The table below lists the band gap, electron affinity and ionisation energy of 13 films that contain oxygen, all calculated with r2SCAN+rVV10 in VASP. The crystal structures were relaxed beforehand with PBEsol, not with the method used for these values.

| crystal | crystal structure | film | band gap (eV) | electron affinity (eV) | ionisation energy (eV) |
|---|---|---|---|---|---|
| La2O3(0001) | P-3m1 | 12.1 Å | 4.438 | 1.3 | 5.8 |
| Li2Ga2S3O(11-20) | – | 8 Å, O at the surface | 2.709 | 3.3 | 6.0 |
| MgZnO2(11-20) | – | 8 Å, Mg at the surface | 1.358 | 3.5 | 4.9 |
| SrMgTi2O6(0001) | – | 9 Å, Sr at the surface | 2.940 | 0.4 | 3.4 |
| MgO(11-20) | wurtzite | 9.9 Å | 3.692 | 2.3 | 5.9 |
| SiGeO4(010) | Cmmm | 12.3 Å | 2.888 | 5.3 | 8.2 |
| LiHC2O2(010) | P-1 | 4.7 Å | 3.190 | 3.3 | 6.5 |
| Al2CO(11-20) | P-6m2 | 8.6 Å | 2.662 | 2.7 | 5.3 |
| BaLaHfBiO6(001) | – | 9 Å, Bi at the surface | 3.162 | 2.3 | 5.5 |
| Cd2As2O7(110) | C2/m | 10.9 Å | 2.535 | 5.1 | 7.6 |
| LuNbO4(001) | P2/c | 10.4 Å | 3.775 | 3.8 | 7.6 |
| TiO2(100) | C2/m | 11.7 Å | 3.250 | 4.6 | 7.9 |
| Bi2O3(001) | P-42_1c | 5.5 Å | 2.803 | 3.9 | 6.7 |

- Electron affinity and ionisation energy broadly move in the same direction in this set: a larger electron affinity tends to come with a higher ionisation energy.
- MgZnO2(11-20) and MgO(11-20) go against the trend. The electron affinity is larger for MgZnO2(11-20) (3.5 eV versus 2.3 eV), but the ionisation energy of MgZnO2(11-20) (4.9 eV) is lower than that of MgO(11-20) (5.9 eV).
- The largest electron affinity in the table belongs to SiGeO4(010) (5.3 eV). The smallest belongs to SrMgTi2O6(0001) (0.4 eV).
- Splitting the table helps here: 3 crystals contain magnesium, with a mean electron affinity of 2.1 eV, while the others average 3.6 eV.